The entries in the table are the densities of states near the Fermi level of 12 crystals that contain silicon, computed with LDA in SIESTA 5.4.2. The geometries entering these calculations come from an earlier relaxation with PBEsol. The mean atomic mass in the table is not a result of the calculations but follows directly from the chemical formula.

```
crystal     structure  DOS within 0.2 eV of the Fermi level (states/eV per atom)  mean atomic mass (u)
CoPtSiGe         P2_1                                                      0.504                  88.7
ZrNb3Si4         Pmm2                                                      0.478                  60.3
YRe2SiC          Cmcm                                                      0.431                 100.3
TiSiGe           C2/c                                                      0.366                  49.5
Ni3RuSi3Ge         R3                                                      0.363                  54.3
TiVSi2Ge2        F222                                                      0.353                  50.0
Si3PbC4           R3m                                                      0.293                  42.4
Ni2RuSi6       I4/mmm                                                      0.273                  43.0
TiTaSiC3         Imm2                                                      0.269                  48.8
TaWSi4         P4/mmm                                                      0.212                  79.5
Si7C3            Imm2                                                      0.181                  23.3
Si2GeC             Cm                                                      0.130                  35.2
```

If the crystals are compared in pairs, the one with the higher mean atomic mass mostly has the higher density of states near the Fermi level too. TaWSi4 and TiSiGe go against this trend. TaWSi4 has the higher mean atomic mass of the two (79.5 u against 49.5 u), yet its density of states near the Fermi level, 0.212 states/eV per atom, is lower than that of TiSiGe, 0.366 states/eV per atom. A further exception is found for TiTaSiC3 and Si3PbC4. The mean atomic mass of TiTaSiC3 is higher (48.8 u against 42.4 u), yet its density of states near the Fermi level is lower (0.269 states/eV per atom against 0.293 states/eV per atom).